Table of density and mean nearest-neighbour distance for crystals that contain sulfur

We calculated the density and mean nearest-neighbour distance of 11 crystals that contain sulfur with PET-MAD-S 1.6+D3(BJ), using UPET. The table collects the results. The column with the mean atomic mass needs no calculation. The formula fixes it.

```
crystal            mean atomic mass (u)  density (g/cm³)  mean nearest-neighbour distance (Å)
Al2SeS (Pmn2_1)                      41             2.84                                2.362
Li3BiS3 (R3c)                        47             4.01                                2.416
AlGaIn2S6 (P-6m2)                    52             4.17                                2.434
Ca2ZrHfS6 (R3)                       54             3.87                                2.585
ZrHfS4 (P2/m)                        66             4.88                                2.546
Hf3TiS8 (P2/m)                       70             5.41                                2.481
Mo4Se5S3 (Cm)                        73             6.14                                2.453
WMoSeS3 (Pm)                         76             6.81                                2.424
WMo3Se6S2 (Cm)                       84             6.96                                2.467
Cd3HgSeS3 (Pm)                       89             5.69                                2.547
Cd4Te2SeS (Pmm2)                    102             5.56                                2.649
```

Crystals with a higher density mostly have a higher mean atomic mass too. Cd4Te2SeS and WMoSeS3 are one counterexample. The density of WMoSeS3 (6.81 g/cm³) is higher than that of Cd4Te2SeS (5.56 g/cm³), but the mean atomic mass of WMoSeS3 (76 u) is lower than that of Cd4Te2SeS (102 u).

The atoms of Cd4Te2SeS are heavier, yet Cd4Te2SeS is the less dense of the two. The reason is volume: each atom takes up 30.4 Å³ in Cd4Te2SeS, against 18.5 Å³ in WMoSeS3. Density is mean atomic mass over volume per atom, so the extra room outweighs the extra mass. The density ranges from 2.84 g/cm³ for Al2SeS up to 6.96 g/cm³ for WMo3Se6S2.